## Shear modulus, formation energy and density of crystals that contain tantalum

Here are 7 crystals that contain tantalum. The columns show shear modulus, formation energy and density. These are calculated values. The method is MACE-MPA-0, and the program is MACE.

```
crystal      structure  shear modulus (GPa)  formation energy (eV/atom)  density (g/cm³)
Li3TaTe2Se2         Cc                    7                     -0.8854            3.753
Ba2TaIrO6       P4/mmm                   72                     -2.4430            8.782
TaNb3N4           C2/m                   80                     -0.9620            9.587
TiTa2Co9           R3m                   94                     -0.2328           10.773
TaVWC3            Imm2                  157                     -0.3332           12.167
HfTa7C5            R3m                  102                     -0.6365           14.526
Ta6C2N            P312                  110                     -0.6849           15.003
```

There is a trend here. Where the shear modulus is higher, the density is mostly higher as well. TaVWC3 and HfTa7C5 break this trend. TaVWC3 has the higher shear modulus of the two, 157 GPa against 102 GPa. Yet its density is lower: 12.167 g/cm³ against 14.526 g/cm³.